The table below lists the maximum gap near the Fermi level, distance to the site's neighbours and change in volume per atom of 10 point defects in crystals that contain tellurium, calculated with r2SCAN in the unnamed plane-wave code.

| crystal | crystal structure | defect | max. gap near the Fermi level (eV) | mean distance to neighbours (Å) | change in volume (%) |
|---|---|---|---|---|---|
| LiAuTe | Fddd | Mg-doped, cell of 24 atoms | 0.607 | 2.7163 | -3.1 |
| Ag2GeTeS2 | Imm2 | 10% Cd | 0.276 | 2.6369 | 1.1 |
| GaInHgTe4 | I-4 | Ge-doped, cell of 35 atoms | 0.673 | 2.7295 | -0.6 |
| Cd2TeS | P3m1 | 11.1% Sb, +3% biaxial strain in the (0001) plane | 0.686 | 2.7804 | 1.1 |
| Zn5TeSe4 | I-4m2 | 10% Sb | 0.626 | 2.9165 | 4.5 |
| MgCu2GeTe4 | I-42m | Hg-doped, cell of 40 atoms | 0.257 | 2.8307 | 2.4 |
| CdTe | P3_121 | Zn-doped, cell of 24 atoms | 0.618 | 2.7156 | -1.6 |
| Zn6TeSe3S2 | P2 | P-doped, cell of 24 atoms | 0.830 | 2.3484 | -1.4 |
| ZnTe | P6_422 | Ga-doped, cell of 24 atoms | 0.419 | 2.8066 | 1.3 |
| ZnCdTe2 | P3m1 | Cu-doped, cell of 36 atoms | 1.101 | 2.6183 | -0.8 |

A larger change in volume per atom generally goes together with a larger distance to the site's neighbours in this table. Cu-doped ZnCdTe2 and Mg-doped LiAuTe run against this tendency. Cu-doped ZnCdTe2 has the larger change in volume per atom of the two (-0.8 % against -3.1 %), yet its distance to the site's neighbours is smaller (2.6183 Å against 2.7163 Å). Zn5TeSe4 with 10% Sb shows the largest change in volume per atom, 4.5 %, whereas Mg-doped LiAuTe shows the smallest, -3.1 %.